The calculations used SevenNet-0 in SevenNet and cover 16 crystals that contain lead. For each, the table gives the shear modulus, minimum optical phonon frequency and volume per atom.

\begin{tabular}{lrrr}
\hline
crystal & shear modulus (GPa) & min. optical phonon at Γ (cm⁻¹) & volume per atom (Å³) \\
\hline
GeSn2Pb (Pmm2) & 7.0 & 33.0 & 35.39 \\
Zn5PbTe6 (P3m1) & 10.4 & 13.6 & 31.87 \\
MnPb3Te2Se2 (Pm) & 14.8 & 20.7 & 31.80 \\
CuPb3Te2Se2 (Pm) & 13.8 & 23.1 & 31.20 \\
Si2Sn2Pb (R3m) & 11.7 & 19.9 & 30.72 \\
CdPb5Se6 (C2/m) & 19.2 & 31.2 & 28.95 \\
Zn5PbSe6 (P3m1) & 13.9 & 16.4 & 25.70 \\
AuSi2Pb2 (Aea2) & 10.2 & 24.6 & 23.40 \\
CsTlPb2F6 (R3) & 9.6 & 35.9 & 22.55 \\
Pb3BPO3 (P6\_3/mmc) & 20.6 & -35.0 & 18.60 \\
Ba2TiPbO6 (Amm2) & 56.1 & 69.3 & 15.30 \\
Ca3PbF8 (Pm-3m) & 30.3 & 74.7 & 14.86 \\
BaNb2PbO6 (P4/mmm) & 64.9 & -34.7 & 14.07 \\
CaNb2PbO6 (P4/mmm) & 53.4 & -56.4 & 13.50 \\
TiTaPb2O6 (P4/mmm) & 67.7 & -41.0 & 13.22 \\
PbTiO3 (cubic perovskite) & 83.9 & -184.5 & 12.53 \\
\hline
\end{tabular}

Crystals with a larger volume per atom tend to have a lower shear modulus. The tendency does not hold for MnPb3Te2Se2 and CsTlPb2F6. Although MnPb3Te2Se2 has a larger volume per atom, 31.80 Å³ compared with 22.55 Å³, its shear modulus of 14.8 GPa is higher than the 9.6 GPa of CsTlPb2F6. A further exception is found for CuPb3Te2Se2 relative to AuSi2Pb2. Its volume per atom of 31.20 Å³ is larger than the value of 23.40 Å³ for AuSi2Pb2. Its shear modulus, however, is higher, at 13.8 GPa compared with 10.2 GPa. Negative entries in the table denote imaginary phonon frequencies. An imaginary frequency shows that the structure is not stable in this form.